**Computed volume per atom and formation energy of crystals that contain chromium**

The volume per atom and formation energy given here for 9 crystals that contain chromium came from PBE+U calculations run in VASP 6.6.1.

```
crystal               volume per atom (Å³)  formation energy (eV/atom)
CsCrOF3 (Pbam)                       17.92                       −2.65
Cs2CrGe3O9 (P-1)                     15.85                       −2.11
CrSnO4 (P2_1/c)                      15.72                       −1.70
V2Cr2TlO10 (C2/m)                    13.89                       −1.97
V2CrAg3O6 (C2/m)                     12.83                       −1.74
CaSmCrO4 (Cmc2_1)                    12.75                       −3.17
Cr2CoAs2O10 (P2_1/c)                 12.43                       −1.75
Sr2Er2Cr4O11 (Cmmm)                  12.16                       −2.88
Li4Cr2O5 (Fddd)                      10.12                       −2.20
```

At the two ends of the range of volume per atom stood CsCrOF3 with 17.92 Å³ and Li4Cr2O5 with 10.12 Å³. The volume per atom and the formation energy showed no clear relation in this table. A close match in volume per atom (12.83 Å³ for V2CrAg3O6, 12.75 Å³ for CaSmCrO4) did not carry over to the formation energy, which was −1.74 eV/atom and −3.17 eV/atom respectively.